The following table holds calculated values of the density of states near the Fermi level and Fermi velocity for 10 crystals that contain lithium. The calculations were done with PBEsol in FLEUR. The mean atomic mass in the table was not calculated but follows from the formula of each crystal.

| crystal | structure | mean atomic mass (u) | DOS within 0.2 eV of the Fermi level (states/eV per atom) | mean Fermi velocity (×10⁵ m/s) |
|---|---|---|---|---|
| LiSc | P4/mmm | 26 | 1.2 | 2.8 |
| LiPdSn2 | Heusler | 88 | 0.5 | 7.8 |
| LiGaPd2 | Heusler | 72 | 0.4 | 6.3 |
| Li2AlPd | F-43m | 37 | 0.4 | 8.5 |
| Li2AlRh | F-43m | 36 | 0.3 | 7.8 |
| Li2CdGe | Heusler | 50 | 0.3 | 8.8 |
| LiInAg2 | Heusler | 84 | 0.3 | 12.6 |
| Li2CuPb | F-43m | 71 | 0.3 | 10.1 |
| Li2AuSn | F-43m | 82 | 0.2 | 10.6 |
| LiCu2Ge | Heusler | 52 | 0.2 | 10.8 |

The density of states near the Fermi level and the Fermi velocity broadly run in opposite directions: the crystals with a higher density of states near the Fermi level mostly have a lower Fermi velocity. Against this tendency, LiInAg2 has a higher density of states near the Fermi level than Li2AuSn (0.3 states/eV per atom against 0.2 states/eV per atom) and still a higher Fermi velocity (12.6 ×10⁵ m/s against 10.6 ×10⁵ m/s). The Fermi velocity is highest for LiInAg2 (12.6 ×10⁵ m/s) and lowest for LiSc (2.8 ×10⁵ m/s).